This table gives 9 films with (110) faces that contain silicon and their work function, surface energy and mean nearest-neighbour distance. All values come from PBE calculations run in GPAW 26.7.0.

| crystal | crystal structure | film | work function (eV) | surface energy (J/m²) | mean nearest-neighbour distance (Å) |
|---|---|---|---|---|---|
| Si(110) | I4_1/amd | 11.9 Å | 4.724 | 1.114 | 2.4584 |
| MoSi2(110) | I4/mmm | 9.1 Å | 4.192 | 2.137 | 2.5508 |
| Pd2SiGe(110) | P4/mmm | 4.3 Å | 4.557 | 0.640 | 2.5433 |
| CaLi2Si(110) | P4/mmm | 10.0 Å | 3.212 | 0.385 | 2.7235 |
| W2Si3Ge(110) | P4mm | 4.6 Å | 4.609 | 2.001 | 2.5604 |
| Si4C(110) | C2/m | 4.8 Å | 4.643 | 0.916 | 2.0409 |
| HfTiSi2Ge2(110) | F222 | 8.7 Å | 3.989 | 1.789 | 2.5916 |
| NiSi2(110) | fluorite | 7.7 Å | 4.602 | 1.081 | 2.3379 |
| HfSi(110) | NiAs type | 9.7 Å | 4.473 | 1.349 | 2.6784 |

Crystals with a larger mean nearest-neighbour distance mostly have a smaller work function. W2Si3Ge(110) goes against this tendency when set beside Pd2SiGe(110). Its mean nearest-neighbour distance is larger (2.5604 Å against 2.5433 Å). Its work function is larger (4.609 eV against 4.557 eV). CaLi2Si(110) has the largest mean nearest-neighbour distance in the table (2.7235 Å). The smallest belongs to Si4C(110) (2.0409 Å).